Calculated values of shear modulus, Poisson's ratio and elastic constant C12 for 12 crystals that contain cobalt are collected in the table. All calculations used PET-OMat-S and were run in UPET.

| crystal | structure | shear modulus (GPa) | Poisson's ratio | C12 (GPa) |
|---|---|---|---|---|
| Al9CdCoMo | P-6m2 | 18.3 | 0.370 | 75.10 |
| Y2CoAg | P4/mmm | 31.7 | 0.306 | 44.35 |
| CoBi | NiAs type | 44.9 | 0.282 | 54.16 |
| Co2AgPd | P-6m2 | 55.6 | 0.328 | 119.43 |
| Fe2Co5Ni | P4/mmm | 59.3 | 0.339 | 66.59 |
| Ti2CoCu | P4mm | 59.4 | 0.311 | 111.01 |
| HfCo2Si | P4/mmm | 65.5 | 0.340 | 136.95 |
| Fe2Co3Pd3 | P4mm | 71.3 | 0.273 | 99.37 |
| GaCo3N | Pm-3m | 84.1 | 0.305 | 111.42 |
| Co3Ni | Cu3Au type | 95.7 | 0.272 | 142.10 |
| Mn4FeCo3 | P4/mmm | 96.1 | 0.261 | 124.19 |
| Ta2Co9Mo | R-3m | 117.1 | 0.277 | 161.01 |

Ta2Co9Mo has the highest elastic constant C12 in the table, at 161.01 GPa, and Y2CoAg the lowest, at 44.35 GPa. Ordered by shear modulus, the crystals fall roughly into the same order of elastic constant C12. Compared with Co2AgPd, Fe2Co3Pd3 has a higher shear modulus (71.3 GPa against 55.6 GPa) but a lower elastic constant C12 (99.37 GPa against 119.43 GPa), contrary to the trend.